**Table: maximum atomic spin moment, density of states near the Fermi level, degree of spin polarisation near the Fermi level and Fermi velocity for crystals that contain cobalt**

All values below come from PBEsol calculations in SIESTA and give the maximum atomic spin moment, density of states near the Fermi level, degree of spin polarisation near the Fermi level and Fermi velocity of 7 crystals that contain cobalt.

```
crystal            max. spin moment of an atom (μB)  DOS within 0.2 eV of the Fermi level (states/eV per atom)  degree of spin polarisation (%)  mean Fermi velocity (×10⁵ m/s)
AlCo (WC type)                                 0.54                                                      0.701                                7                            4.26
InCoAu2 (P3m1)                                 1.50                                                      0.908                               67                            2.73
Co2Ni (CdI2 type)                              1.63                                                      0.936                               67                            3.36
CoCuAg (P3m1)                                  1.63                                                      0.865                               65                            3.67
Co2NiPt (I4/mmm)                               1.74                                                      1.114                               70                            3.07
FeCo2Ni (Pmm2)                                 2.42                                                      0.909                               60                            2.63
MnFe2Co (P4mm)                                 2.58                                                      0.758                               53                            2.33
```

Crystals with a higher degree of spin polarisation near the Fermi level tend to have a higher density of states near the Fermi level as well. Not every pair follows the rule. The degree of spin polarisation near the Fermi level of InCoAu2 is higher than that of FeCo2Ni, 67 % against 60 %, yet its density of states near the Fermi level, 0.908 states/eV per atom, is lower than that of FeCo2Ni, 0.909 states/eV per atom. The degree of spin polarisation near the Fermi level ranges from 7 % for AlCo to 70 % for Co2NiPt.